### Crystals of four elements: effective electron mass and band gap

Calculations with r2SCAN in VASP 6.6.1 give the effective electron mass and band gap for the 13 crystals of four elements in the table below. The atomic positions and cell shapes come from an earlier relaxation with PBE.

| crystal | electron mass (mₑ) | band gap (eV) |
|---|---|---|
| LaLu2SbO6 (R32) | 0.582 | 1.219 |
| Al5SbAs3P3 (Cm) | 0.449 | 0.589 |
| NaLaZr2O6 (Pmm2) | 0.946 | 4.018 |
| AlGa4P2N3 (Cm) | 0.144 | 0.378 |
| Zn2CdHgSe4 (P-42m) | 0.069 | 0.691 |
| GaAgSeS (Pc) | 0.124 | 0.850 |
| Mg2HfGeO6 (R3) | 0.510 | 4.669 |
| MgZnIn4O8 (F-43m) | 0.228 | 2.021 |
| HfAl2PbO6 (R32) | 0.919 | 2.750 |
| Sc3BiSe2O4 (Amm2) | 0.777 | 1.272 |
| Mg2ZrHfO6 (P4/mmm) | 0.295 | 1.397 |
| Sc2Al3BN6 (P3m1) | 0.693 | 2.610 |
| BaZr2SnO6 (Pmm2) | 0.794 | 3.287 |

In most of the table, the band gap grows with the effective electron mass, so that a larger effective electron mass tends to come with a larger band gap. One exception: LaLu2SbO6 has a larger effective electron mass than MgZnIn4O8 (0.582 mₑ against 0.228 mₑ), while its band gap is smaller (1.219 eV against 2.021 eV).

Whether all of these crystals can be made is not something these calculations reveal. Some exist only on paper.